Change in volume per atom, substitution energy and distance to the site's neighbours of tin-doped crystals: calculated values

For 8 tin-doped crystals, the change in volume per atom, substitution energy and distance to the site's neighbours were calculated with MACE 0.3.16 at the MACE-MPA-0 level. The results are given in the table.

| crystal | crystal structure | defect | change in volume (%) | substitution energy (eV) | mean distance to neighbours (Å) |
|---|---|---|---|---|---|
| Ga2SbAs | Pmm2 | Sn-doped, cell of 24 atoms | 2.2 | 0.8 | 2.641 |
| WSiGe | I4mm | Sn-doped, cell of 27 atoms | 1.6 | 1.3 | 2.759 |
| Li2Mg | Cmcm | Sn-doped, cell of 36 atoms | -1.4 | -1.2 | 3.127 |
| Al2GaN3 | P3m1 | Sn-doped, cell of 24 atoms | 4.8 | 3.7 | 2.083 |
| Y2ScInN4 | R-3m | Sn-doped, cell of 32 atoms | 0.6 | 5.0 | 2.347 |
| Ti3SeS2 | Cm | Sn-doped, cell of 36 atoms | 2.5 | 3.8 | 2.698 |
| AlAgO2 | P6_3/mmc | Sn-doped, cell of 32 atoms | 3.8 | 4.3 | 2.072 |
| Al3GaO6 | R3 | Sn-doped, cell of 40 atoms | 2.2 | 2.3 | 2.089 |

The extremes of the distance to the site's neighbours are given by Sn-doped Li2Mg with 3.127 Å at the upper end and by Sn-doped AlAgO2 with 2.072 Å at the lower end. The distance to the site's neighbours and the change in volume per atom are found to change in opposite directions in most cases. Sn-doped Ti3SeS2 goes against this: its distance to the site's neighbours is larger than that of Sn-doped Y2ScInN4 (2.698 Å against 2.347 Å), yet its change in volume per atom is larger (2.5 % against 0.6 %). Neutral defects are considered, with energies referred to exchange of atoms with the pure elements.